## The density of states near the Fermi level, mean nearest-neighbour distance and elastic constant C11 of crystals with the fcc structure

Below you will find 7 crystals with the fcc structure. Their density of states near the Fermi level, mean nearest-neighbour distance and elastic constant C11 were calculated with optB88-vdW, and VASP was the program used.

| crystal | DOS within 0.2 eV of the Fermi level (states/eV per atom) | mean nearest-neighbour distance (Å) | C11 (GPa) |
|---|---|---|---|
| Hf | 1.47 | 3.1502 | 145 |
| Pd | 2.20 | 2.7829 | 205 |
| Rh | 1.37 | 2.7083 | 414 |
| Au | 0.29 | 2.9415 | 157 |
| Al | 0.41 | 2.8657 | 92 |
| Cu | 0.30 | 2.5639 | 174 |
| Zr | 1.49 | 3.1883 | 117 |

One trend stands out: when the elastic constant C11 is higher, the mean nearest-neighbour distance is in most cases smaller. Looking closely, Hf and Al do not fit the pattern. The elastic constant C11 is 145 GPa for Hf and 92 GPa for Al, while the mean nearest-neighbour distance is 3.1502 Å for Hf and 2.8657 Å for Al, so the mean nearest-neighbour distance of Hf is larger. Looking down the column, Rh has the highest elastic constant C11 in the table (414 GPa), while Al has the lowest (92 GPa).